Computed formation energy and minimum optical phonon frequency in a set of crystals of space group P4/mmm that contain oxygen

Calculations with SevenNet-l3i5+D3(BJ) in SevenNet 0.13.0 gave the formation energy and minimum optical phonon frequency of 10 crystals of space group P4/mmm that contain oxygen, which are collected in the table. The column for mean atomic mass is obtained from the formula of each crystal and not from the calculations.

```
crystal      mean atomic mass (u)  formation energy (eV/atom)  min. optical phonon at Γ (cm⁻¹)
NaScSn2O6                   40.14                     -1.8741                           -262.9
SrCaZr2O6                   40.61                     -3.1994                           -200.7
Mg2ZrHfO6                   41.43                     -2.5545                           -286.7
NaYSn2O6                    44.53                     -2.0886                           -117.8
SrCaSn2O6                   46.11                     -2.2435                           -206.9
NaLaSn2O6                   49.53                     -2.1851                            -48.7
LaAl2BiO6                   49.78                     -2.7861                           -122.4
NaTa3Zn2O10                 53.54                     -2.1148                           -125.1
Ba2ZrHfO6                   64.04                     -3.3989                             80.2
Ba2ZrPbO6                   66.91                     -2.5567                             68.8
```

As a tendency, the crystals whose mean atomic mass is higher also show a higher minimum optical phonon frequency. Against the tendency, NaTa3Zn2O10 shows a higher mean atomic mass than NaYSn2O6 (53.54 u against 44.53 u) together with a lower minimum optical phonon frequency (-125.1 cm⁻¹ against -117.8 cm⁻¹). The series NaScSn2O6 -262.9 cm⁻¹, NaYSn2O6 -117.8 cm⁻¹, NaLaSn2O6 -48.7 cm⁻¹ replaces one element by the next heavier member of its group each time. The minimum optical phonon frequency increases at every step. The highest minimum optical phonon frequency in the table is that of Ba2ZrHfO6, at 80.2 cm⁻¹, and the lowest is that of Mg2ZrHfO6, at -286.7 cm⁻¹. In the table below, a negative phonon frequency denotes an imaginary frequency. Such a value indicates that the structure is not stable in this form.